We calculated the lattice parameter a and formation energy of 6 crystals of space group P-6m2 that contain phosphorus with PBEsol, using ABINIT 10.8.3, and list them in the following table.

| crystal | a (Å) | formation energy (eV/atom) |
|---|---|---|
| Mo2P3 | 3.2668 | -0.64 |
| Ta2AsP | 3.3236 | -0.82 |
| Mo2SbP | 3.3090 | -0.25 |
| TaNbP2 | 3.2875 | -1.06 |
| W2P3 | 3.2786 | -0.45 |
| Mo2AsP | 3.2524 | -0.53 |

Compared across the table, formation energy and lattice parameter a follow no evident pattern. The largest lattice parameter a in the table belongs to Ta2AsP (3.3236 Å), the smallest lattice parameter a to Mo2AsP (3.2524 Å).